### Elastic constant C44 and minimum direct gap of crystals that contain gallium

For 11 crystals that contain gallium, elastic constant C44 and minimum direct gap were calculated with PBE in Quantum ESPRESSO and are tabulated below.

```
crystal            structure  C44 (GPa)  minimum direct gap (eV)
LiGaF4                 P-43m         27                     5.55
Al2GaInSb4             P-42m         33                     0.28
CaGa2P2             P6_3/mmc         44                     0.69
AlGa2P3                 P3m1         44                     1.76
Y3GaN4                 P-43m         49                     0.44
GaP                     Pa-3         55                     0.19
ScGa3O6                   R3         69                     3.23
Ga2MoO6             P4_2/mnm         83                     0.62
GaBiO3      cubic perovskite         94                     1.93
Sc2AlGaN4                R3m        108                     1.48
GaN              zinc blende        144                     1.57
```

The elastic constant C44 is highest for GaN, at 144 GPa, and lowest for LiGaF4, at 27 GPa. Across the table, the minimum direct gap gives little indication of the elastic constant C44. The mean elastic constant C44 is 100 GPa for the 3 crystals that contain nitrogen and 56 GPa for all others.